# Table of ionisation energy, band gap and electron affinity for films that contain magnesium

Using SIESTA with LDA, ionisation energy, band gap and electron affinity were calculated for 7 films that contain magnesium. The table gives the results. All calculations start from structures relaxed with r2SCAN.

| crystal | crystal structure | film | ionisation energy (eV) | band gap (eV) | electron affinity (eV) |
|---|---|---|---|---|---|
| Sr4MgZnN4(100) | Cmmm | 5.4 Å | 2.568 | 0.28 | 2.3 |
| MgZn4S5(100) | Imm2 | 3.8 Å | 6.501 | 3.34 | 3.2 |
| Mg2Zn2CdTe5(010) | Imm2 | 4.4 Å | 5.777 | 2.31 | 3.5 |
| MgCd4Te4S(010) | Cm | 4.6 Å | 5.860 | 2.33 | 3.5 |
| Mg3HgSe2S2(11-20) | P3m1 | 10.4 Å | 5.912 | 1.89 | 4.0 |
| MgS2(11-20) | R-3m | 21.9 Å | 5.169 | 0.89 | 4.3 |
| MgTe(001) | rock salt | 17.9 Å | 5.103 | 0.46 | 4.6 |

The ionisation energy mostly follows the band gap: the larger the one, the higher the other, with some exceptions. Mg2Zn2CdTe5(010) and Mg3HgSe2S2(11-20) go against this: Mg2Zn2CdTe5(010) has the larger band gap (2.31 eV against 1.89 eV), yet its ionisation energy is lower, 5.777 eV against 5.912 eV. The band gap ranges from 0.28 eV for Sr4MgZnN4(100) to 3.34 eV for MgZn4S5(100).